For 8 films with (10-10) faces, the minimum direct gap and ionisation energy were calculated with PBE using SIESTA 5.4.2. The results are given in the table. The calculations used crystal structures that had been relaxed with PBEsol.

```
crystal,crystal structure,film,minimum direct gap (eV),ionisation energy (eV)
ZrSiC2(10-10),P6_3mc,8.6 Å,0.621,2.80
ScInN2(10-10),R-3m,3.8 Å,0.546,4.16
ScAlN2(10-10),R-3m,5.3 Å,0.611,4.36
Al2InN3(10-10),–,"8 Å, In at the surface",0.606,4.54
Al6SbAs5(10-10),P31m,12.2 Å,1.509,5.11
Mg2ZnO3(10-10),P-3m1,5.2 Å,1.420,5.53
GaInO3(10-10),P6_3/mmc,8.6 Å,1.349,6.04
Li2HfF6(10-10),P-31m,12.9 Å,7.633,8.63
```

The largest minimum direct gap in the table is found for Li2HfF6(10-10), with 7.633 eV. The smallest minimum direct gap is that of ScInN2(10-10), with 0.546 eV. With some exceptions, the crystals with a higher ionisation energy are also those with a larger minimum direct gap. Al2InN3(10-10) and ZrSiC2(10-10) do not follow this trend. Al2InN3(10-10) has the higher ionisation energy (4.54 eV against 2.80 eV), but its minimum direct gap is smaller (0.606 eV against 0.621 eV).